The ionisation energy, minimum direct gap and surface energy relative to the bulk and H2 of 13 films that contain silicon are tabulated below. I obtained them from calculations with PBE, carried out in GPAW 26.7.0.

```json
[
  {"crystal": "SiGeSn2(001)", "crystal structure": "C2/m", "film": "7.5 Å, H-capped", "ionisation energy (eV)": 4.86, "minimum direct gap (eV)": 0.793, "surface energy against bulk and H2 (J/m²)": 0.7},
  {"crystal": "Si3Ge(001)", "crystal structure": "C2/m", "film": "13.4 Å, H-capped", "ionisation energy (eV)": 4.74, "minimum direct gap (eV)": 1.159, "surface energy against bulk and H2 (J/m²)": 0.5},
  {"crystal": "Si3Ge2Sn(11-20)", "crystal structure": "P3m1", "film": "8.1 Å, H-capped", "ionisation energy (eV)": 4.60, "minimum direct gap (eV)": 1.167, "surface energy against bulk and H2 (J/m²)": 0.1},
  {"crystal": "Si3Sn(100)", "crystal structure": "Pmma", "film": "6.0 Å, H-capped", "ionisation energy (eV)": 4.65, "minimum direct gap (eV)": 0.944, "surface energy against bulk and H2 (J/m²)": 0.1},
  {"crystal": "Si3GeSn2(010)", "crystal structure": "Cm", "film": "8.2 Å, H-capped", "ionisation energy (eV)": 4.56, "minimum direct gap (eV)": 0.933, "surface energy against bulk and H2 (J/m²)": 0.2},
  {"crystal": "Si2Ge3Sn(11-20)", "crystal structure": "P3m1", "film": "4.1 Å, H-capped", "ionisation energy (eV)": 5.01, "minimum direct gap (eV)": 1.987, "surface energy against bulk and H2 (J/m²)": 0.2},
  {"crystal": "Si2Sn(110)", "crystal structure": "Imma", "film": "7.7 Å, H-capped", "ionisation energy (eV)": 4.94, "minimum direct gap (eV)": 1.945, "surface energy against bulk and H2 (J/m²)": 0.1},
  {"crystal": "SiGe5(100)", "crystal structure": "I-4m2", "film": "6.1 Å, H-capped", "ionisation energy (eV)": 4.66, "minimum direct gap (eV)": 1.431, "surface energy against bulk and H2 (J/m²)": 0.3},
  {"crystal": "Si5Ge(11-20)", "crystal structure": "P3m1", "film": "3.9 Å, H-capped", "ionisation energy (eV)": 5.10, "minimum direct gap (eV)": 2.127, "surface energy against bulk and H2 (J/m²)": 0.1},
  {"crystal": "SiGe2Sn(100)", "crystal structure": "C2/m", "film": "6.8 Å, H-capped", "ionisation energy (eV)": 4.42, "minimum direct gap (eV)": 0.183, "surface energy against bulk and H2 (J/m²)": 0.2},
  {"crystal": "SiC(10-10)", "crystal structure": "wurtzite", "film": "10.7 Å, H-capped", "ionisation energy (eV)": 4.94, "minimum direct gap (eV)": 2.996, "surface energy against bulk and H2 (J/m²)": -0.1},
  {"crystal": "SiGe2(100)", "crystal structure": "I-4m2", "film": "4.0 Å, H-capped", "ionisation energy (eV)": 4.99, "minimum direct gap (eV)": 1.991, "surface energy against bulk and H2 (J/m²)": 0.3},
  {"crystal": "SiGe4(100)", "crystal structure": "C2/m", "film": "5.8 Å, H-capped", "ionisation energy (eV)": 5.01, "minimum direct gap (eV)": 1.681, "surface energy against bulk and H2 (J/m²)": 0.4}
]
```

The data show a positive link between ionisation energy and minimum direct gap, although some crystals may not follow it. Not every crystal fits. Compared with Si3Ge2Sn(11-20), SiGeSn2(001) has a higher ionisation energy (4.86 eV versus 4.60 eV) but a smaller minimum direct gap (0.793 eV versus 1.167 eV). Mean ionisation energy: 4.72 eV for the 7 crystals that contain tin, 4.91 eV for the others.